Computed band gap and effective hole mass of crystals that contain oxygen

The following table covers 6 crystals that contain oxygen and gives their band gap and effective hole mass as calculated with r2SCAN in VASP 6.6.1. Before these runs, PBEsol relaxes each crystal structure. The mean atomic mass column reflects the formula of each crystal, not a computed value.

```
crystal     structure  band gap (eV)  mean atomic mass (u)  hole mass (mₑ)
LaLu4Y3O12         Pm          4.988                 64.87             1.1
Ba2SiGeO6        P2_1          4.642                 47.14             5.4
ScAsO4         I4_1/a          4.017                 30.65             1.6
Li8TiO6           R-3          3.836                 13.29             1.3
SnSiO4       I4_1/amd          3.052                 35.13             2.5
GaBSO2           Ima2          2.106                 28.92             3.3
```

- The band gap and the mean atomic mass mostly increase together across the table.
- Compare ScAsO4 and SnSiO4. The band gap of ScAsO4 is larger, 4.017 eV against 3.052 eV, yet its mean atomic mass of 30.65 u is lower than the 35.13 u of SnSiO4.
- At 4.988 eV, the band gap of LaLu4Y3O12 is the largest in the set. GaBSO2 has the smallest, 2.106 eV.